### Calculated substitution energy, maximum atomic spin moment and change in volume per atom of point defects in crystals that contain nitrogen

What follows is a table of 15 point defects in crystals that contain nitrogen. The substitution energy, maximum atomic spin moment and change in volume per atom given for each were calculated in the unnamed code with PBEsol.

| crystal | crystal structure | defect | substitution energy (eV) | max. spin moment of an atom (μB) | change in volume (%) |
|---|---|---|---|---|---|
| NaLiAsPN4 | I-4 | O-doped, cell of 32 atoms | -1.713 | 0.1 | 1.2 |
| Ge3N4 | P31c | Nb-doped, cell of 28 atoms | 0.043 | 0.4 | 2.9 |
| HfWN2 | P-6m2 | Cr-doped, cell of 36 atoms | 0.411 | 0.6 | -1.0 |
| Nb2W2CN3 | Pm | Mn-doped, cell of 24 atoms | 0.433 | 2.2 | -0.9 |
| FeAg3C6N6 | P-31m | B-doped, cell of 32 atoms | 0.907 | 0.6 | 1.1 |
| Co3CuN | Pm-3m | B-doped, cell of 40 atoms | 1.085 | 1.3 | 0.6 |
| NbN | WC type | Fe-doped, cell of 36 atoms | 2.815 | 2.5 | -0.9 |
| Y2C3N6 | C2/m | Ga-doped, cell of 33 atoms | 3.380 | 0.2 | 2.1 |
| TiCrN2 | R-3m | W-doped, cell of 28 atoms | 3.665 | 1.9 | 0.3 |
| Zn2PN3 | Cmc2_1 | Se-doped, cell of 36 atoms | 3.924 | 0.1 | 4.7 |
| Ca2NCl | R-3m | Si-doped, cell of 28 atoms | 4.134 | 0.3 | 5.7 |
| ScInN2 | Pmn2_1 | C-doped, cell of 32 atoms | 4.358 | 0.5 | 0.8 |
| GaN | wurtzite | Rh-doped, cell of 36 atoms | 4.945 | 1.0 | 0.9 |
| GaAl3N4 | Pm | Cd-doped, cell of 32 atoms | 5.803 | 0.3 | 2.7 |
| TaNO | C2/m | Pb-doped, cell of 48 atoms | 8.330 | 0.2 | 1.6 |

The change in volume per atom tends to run against the maximum atomic spin moment. Crystals whose maximum atomic spin moment is larger mostly show a smaller change in volume per atom, though not in every case. The tendency does not hold for Nb-doped Ge3N4 and O-doped NaLiAsPN4. Here the crystal with the larger maximum atomic spin moment, Nb-doped Ge3N4 (0.4 μB against 0.1 μB), has the larger change in volume per atom: 2.9 % against 1.2 %.

The defect energies assume neutral defects, with atoms exchanged with the pure elements.